Reflectance at 589 nm and mean nearest-neighbour distance in crystals that contain carbon

This table covers 6 crystals that contain carbon. It gives their reflectance at 589 nm and mean nearest-neighbour distance, calculated with r2SCAN+D3(BJ). The program was VASP 6.6.1.

```
crystal          reflectance at 589 nm (%)  mean nearest-neighbour distance (Å)
Te2C (Cmce)                          41.25                               1.9078
Se2C (Cmce)                          24.36                               1.6955
CdCN2 (R-3m)                         13.32                               1.5141
ZnCdC2N4 (R-3m)                      14.20                               1.4885
ZnCN2 (R-3m)                         15.16                               1.4617
CO2 (Cmce)                            4.68                               1.1669
```

- There is a positive tendency. Where the mean nearest-neighbour distance is larger, the reflectance at 589 nm is mostly higher too.
- An exception: CdCN2 has a larger mean nearest-neighbour distance than ZnCN2 (1.5141 Å against 1.4617 Å). Its reflectance at 589 nm is lower all the same (13.32 % against 15.16 %).
- The largest mean nearest-neighbour distance belongs to Te2C, at 1.9078 Å. The smallest mean nearest-neighbour distance belongs to CO2, at 1.1669 Å.